Table of maximum gap near the Fermi level, maximum shift of a host atom and defect formation energy for argon interstitials

For 10 argon interstitials, the table gives the maximum gap near the Fermi level, maximum shift of a host atom and defect formation energy as calculated with PBEsol in VASP 6.6.1.

| crystal | crystal structure | defect | max. gap near the Fermi level (eV) | max. shift of a host atom (Å) | defect formation energy (eV) |
|---|---|---|---|---|---|
| Sc3AlN4 | P-43m | Ar interstitial, cell of 33 atoms | 1.360 | 1.91 | 5.38 |
| AlIn3N4 | Pm | Ar interstitial, cell of 33 atoms | 0.282 | 1.55 | 5.62 |
| La3AgSiS7 | P6_3 | Ar interstitial, cell of 25 atoms | 1.811 | 1.06 | 2.97 |
| YSc2InN4 | Pmmm | Ar interstitial, cell of 33 atoms | 0.752 | 0.57 | 9.22 |
| LaNbO4 | I4_1/a | Ar interstitial, cell of 25 atoms | 3.341 | 0.55 | 4.66 |
| Si5GeN8 | Pm | Ar interstitial, cell of 29 atoms | 3.851 | 0.25 | 2.82 |
| KMgBi | P4/nmm | Ar interstitial, cell of 25 atoms | 0.503 | 0.22 | 1.09 |
| SiGe | wurtzite | Ar interstitial, cell of 37 atoms | 0.337 | 0.16 | 3.92 |
| SrGa2Se4 | Cccm | Ar interstitial, cell of 29 atoms | 1.748 | 0.09 | 0.66 |
| WO3 | ReO3 type | Ar interstitial, cell of 33 atoms | 0.542 | 0.05 | 1.77 |

In this table, the defect formation energy and the maximum gap near the Fermi level are not related in any clear way. Of the crystals in the table, the Ar interstitial in Si5GeN8 has the largest maximum gap near the Fermi level, 3.851 eV, and the Ar interstitial in AlIn3N4 the smallest maximum gap near the Fermi level, 0.282 eV.

The defects are neutral, and their energies refer to atoms exchanged with the pure elements.